### Survey of crystals that contain silicon: band gaps

This table gives calculated band gaps for 9 crystals that contain silicon. The method is PBEsol+D3(BJ), and the program is GPAW. The crystal structures had been relaxed with PBEsol before these calculations. The mean atomic mass is not a calculated result. It follows directly from the formula.

```
crystal            mean atomic mass (u)  band gap (eV)
SiC2N4 (Pn-3m)                       15           4.21
Si2CO6 (C222)                        18           5.92
SiO2 (fluorite)                      20           1.87
SiO2 (P1)                            20           5.77
Mg2SiGeN4 (Pc)                       26           3.42
SiGeO4 (P2_12_12)                    27           3.31
ZnSiP2 (R3m)                         39           0.00
ZnSiP2 (I-42d)                       39           1.16
SiGe4SnN8 (R3m)                      39           1.47
```

The band gap ranges from 0.00 eV for ZnSiP2 (R3m) to 5.92 eV for Si2CO6. As a rule, though not without exceptions, a larger band gap goes with a lower mean atomic mass in this table. Compare Mg2SiGeN4 with SiO2 (fluorite): a larger band gap for Mg2SiGeN4 (3.42 eV against 1.87 eV) comes with a higher mean atomic mass (26 u against 20 u). The 4 crystals that contain oxygen have a mean band gap of 4.22 eV, the others one of 2.05 eV.